**Point defects in crystals that contain aluminium compared by outward shift of the neighbours, defect formation energy, maximum shift of a host atom and density of states near the Fermi level**

This memo covers 10 point defects in crystals that contain aluminium. Their outward shift of the neighbours, defect formation energy, maximum shift of a host atom and density of states near the Fermi level come from LDA calculations run in VASP and are given in the table that follows.

| crystal | crystal structure | defect | mean outward shift of neighbours (Å) | defect formation energy (eV) | max. shift of a host atom (Å) | DOS within 0.4 eV of the Fermi level (states/eV per atom) |
|---|---|---|---|---|---|---|
| AlRu3 | Fm-3m | Al vacancy, cell of 31 atoms | -0.022 | 2.98 | 0.09 | 1.18 |
| AlCo2Pb2 | P-3m1 | Co vacancy, cell of 29 atoms | 0.013 | -0.04 | 0.14 | 0.84 |
| Al2CoCu | P4/mmm | Cu-on-Al antisite, cell of 32 atoms | -0.010 | 0.95 | 0.06 | 0.45 |
| TiTaAl6 | Cmmm | Al vacancy (site 2 of 3), +1.5% biaxial strain in the (001) plane, cell of 31 atoms | -0.046 | 2.80 | 0.17 | 0.44 |
| TiTaAl4 | Amm2 | Ta vacancy, cell of 35 atoms | -0.033 | 1.11 | 0.07 | 0.42 |
| Al5Ni2Cu2Pt | P3m1 | Al vacancy (next to 6 Al, 1 Cu and 4 Ni), cell of 29 atoms | -0.096 | 2.72 | 0.35 | 0.39 |
| Al3CoAu | P3m1 | Al vacancy (11-fold site), cell of 29 atoms | -0.089 | 2.33 | 0.40 | 0.37 |
| Ta2NbAl9 | C2/m | Ta vacancy, cell of 23 atoms | -0.022 | 2.06 | 0.13 | 0.22 |
| Al3InC3 | P-6m2 | C vacancy (4-fold site), cell of 27 atoms | 0.139 | -1.29 | 0.28 | 0.19 |
| ZrHfAl4C5 | R3m | Hf-on-Al antisite (site 1 of 4), cell of 33 atoms | 0.072 | -0.54 | 0.18 | 0.14 |

The highest defect formation energy in the table belongs to the Al vacancy in AlRu3, and the lowest defect formation energy belongs to the C vacancy in Al3InC3. The table shows an inverse tendency between defect formation energy and outward shift of the neighbours. A higher defect formation energy mostly comes with a smaller outward shift of the neighbours. When the Al vacancy in AlRu3 and the Al vacancy in Al3CoAu are compared, the tendency is reversed: the Al vacancy in AlRu3 has the higher defect formation energy, 2.98 eV against 2.33 eV, yet its outward shift of the neighbours is larger, -0.022 Å against -0.089 Å.

The defect energies are for neutral defects, with atoms exchanged against the pure elements.